The table below collects the density, band gap and volume per atom for 10 crystals that contain fluorine, computed with LDA in SIESTA 5.4.2.

| crystal | density (g/cm³) | band gap (eV) | volume per atom (Å³) |
|---|---|---|---|
| SrClF (P4/nmm) | 4.3 | 5.9 | 18.5 |
| Nb2SbO7F (Amm2) | 5.5 | 0.6 | 12.0 |
| SrCdAsF (P4/nmm) | 6.3 | 1.0 | 19.5 |
| AgF (CsCl type) | 8.5 | 0.0 | 12.4 |
| Mg2SnF6 (P-62m) | 4.0 | 3.7 | 13.1 |
| In2BiF (P4/nmm) | 7.7 | 0.0 | 24.6 |
| YTaPb2F12 (C222) | 6.9 | 4.3 | 13.7 |
| RbZnF3 (cubic perovskite) | 5.2 | 4.2 | 13.2 |
| LiAg2F4 (spinel) | 5.4 | 0.0 | 13.0 |
| NaBr2F (P4/mmm) | 3.9 | 0.0 | 21.7 |

If we look down the volume per atom column, In2BiF has the largest volume per atom, 24.6 Å³, while Nb2SbO7F has the smallest volume per atom, 12.0 Å³. Here the density doesn't say much about the volume per atom, and the two don't line up in any clear way. We get density from two numbers, the mean atomic mass and the volume per atom. Mass in u over volume in Å³, times 1.6605, is the density in g/cm³. Here the method is LDA, and its band gaps are usually smaller than measured ones. Here the method is LDA, which usually gives slightly smaller volumes than measured and therefore slightly high densities.